Table of mean nearest-neighbour distance, formation energy and Poisson's ratio for crystals of space group Pmm2

This table gives the mean nearest-neighbour distance, formation energy and Poisson's ratio of 11 crystals of space group Pmm2. All values were calculated with SevenNet-l3i5 using SevenNet.

| crystal | mean nearest-neighbour distance (Å) | formation energy (eV/atom) | Poisson's ratio |
|---|---|---|---|
| GaAg6Sb | 2.92 | 0.0059 | 0.44 |
| TiCrN2 | 2.06 | -1.0205 | 0.30 |
| Al4As3P | 2.43 | -0.5410 | 0.30 |
| Ti2TaWSi4 | 2.61 | -0.4133 | 0.32 |
| HfTi2WSi4 | 2.60 | -0.4333 | 0.30 |
| Ba5SrGaBiO2 | 2.94 | -1.3820 | 0.32 |
| CuAg5Sn2 | 2.91 | 0.0093 | 0.43 |
| TaNb3Sb2As2 | 2.70 | -0.3482 | 0.36 |
| BaCaHf2O6 | 2.17 | -3.3260 | 0.28 |
| NiCu5Sn2 | 2.62 | -0.0426 | 0.40 |
| Zr2HfTiN4 | 2.25 | -1.7173 | 0.28 |

In this set, the formation energy is highest for CuAg5Sn2 and lowest for BaCaHf2O6. The Poisson's ratio and the formation energy mostly rise together in this table: a higher Poisson's ratio usually goes with a higher formation energy. This does not hold for Ba5SrGaBiO2 and HfTi2WSi4. Although the Poisson's ratio of Ba5SrGaBiO2 is higher (0.32 compared with 0.30), its formation energy of -1.3820 eV/atom is lower than the -0.4333 eV/atom of HfTi2WSi4.